**Net spin moments per atom for a set of crystals of space group I-42m**

Below are 9 crystals of space group I-42m. Their net spin moments per atom come from PBE calculations run in GPAW 26.7.0. Structural relaxation was done first, with PBEsol, and the calculations here were run on the resulting structures. The mean atomic mass is not a calculated result. It follows directly from the formula.

| crystal | net moment per atom (μB) | mean atomic mass (u) |
|---|---|---|
| Cs6ZnCoCl10 | 0.167 | 71 |
| MnCu2PbS4 | 0.381 | 65 |
| Na4ZnCdFe2As4 | 0.542 | 57 |
| MnCu2SnS4 | 0.603 | 54 |
| SrCaRu2O6 | 0.346 | 43 |
| FeCu2GeS4 | 0.473 | 48 |
| MnTl2GeTe4 | 0.000 | 131 |
| MnIn2PbTe4 | 0.000 | 125 |
| MnIn2SnTe4 | 0.000 | 114 |

Split by whether they contain tellurium, the crystals give mean net spin moments per atom of 0.000 μB (the 3 that do) and 0.419 μB (the rest). On the whole, the mean atomic mass falls as the net spin moment per atom rises: where the net spin moment per atom is larger, the mean atomic mass tends to be lower. One case against the tendency: Na4ZnCdFe2As4 has a net spin moment per atom of 0.542 μB and SrCaRu2O6 one of 0.346 μB, but the mean atomic mass of Na4ZnCdFe2As4 (57 u) is higher than that of SrCaRu2O6 (43 u).